Crystals of space group Imm2: lattice parameter a, density, band gap and formation energy

For 6 crystals of space group Imm2, lattice parameter a, density, band gap and formation energy were computed with GPAW at the PW91 level and are collected below.

| crystal | a (Å) | density (g/cm³) | band gap (eV) | formation energy (eV/atom) |
|---|---|---|---|---|
| TaNbSb2 | 3.7132 | 10.0 | 0.000 | -0.067 |
| AlGaInAs3 | 4.1552 | 4.7 | 0.276 | -0.361 |
| AlGaInP3 | 3.9961 | 3.7 | 1.335 | -0.438 |
| Al2GaP3 | 3.9030 | 2.9 | 1.674 | -0.595 |
| TaNbP2 | 3.3354 | 8.7 | 0.000 | -1.003 |
| TaNbN2 | 2.9098 | 11.5 | 0.427 | -1.160 |

Across the set, lattice parameter a spans 2.9098 Å (TaNbN2) to 4.1552 Å (AlGaInAs3). A higher density mostly goes with a smaller lattice parameter a, though not in every case.

An exception is AlGaInAs3, whose density of 4.7 g/cm³ exceeds that of Al2GaP3 (2.9 g/cm³), yet whose lattice parameter a (4.1552 Å) is larger than that of Al2GaP3 (3.9030 Å). A mean lattice parameter a of 3.3195 Å is found for the 3 crystals that contain niobium. The remaining crystals average 4.0181 Å.